Crystals that contain aluminium, minimum direct gaps from calculation

The table lists the minimum direct gaps of 10 crystals that contain aluminium, calculated with DD-PBE0 in the unnamed plane-wave code. Structural relaxation was performed with r2SCAN before the property calculations. Mean atomic masses are derived from the formulae and do not result from the calculations.

```
crystal             mean atomic mass (u)  minimum direct gap (eV)
AlAuSe2 (I-42d)                       95                    0.909
NbAlO4 (C2/m)                         31                    6.189
AlAuS2 (I-42d)                        72                    1.856
AlSb (zinc blende)                    74                    2.016
NaAlS2 (I-42d)                        29                    5.576
AlCuSe2 (I-42d)                       62                    2.099
ZnAlSbSe (R3m)                        73                    0.836
ZnAlPSe (R3m)                         51                    3.046
AlGaTe5 (I-4)                        105                    1.871
AlGaSe5 (I-4)                         70                    2.348
```

A higher mean atomic mass is mostly accompanied by a smaller minimum direct gap. AlGaTe5 deviates from this trend: its mean atomic mass (105 u) exceeds that of ZnAlSbSe (73 u), yet its minimum direct gap (1.871 eV) is larger than that of ZnAlSbSe (0.836 eV). The minimum direct gap ranges from 0.836 eV for ZnAlSbSe to 6.189 eV for NbAlO4. Averaged over the 5 crystals that contain selenium, the minimum direct gap is 1.848 eV. The other crystals average 3.502 eV.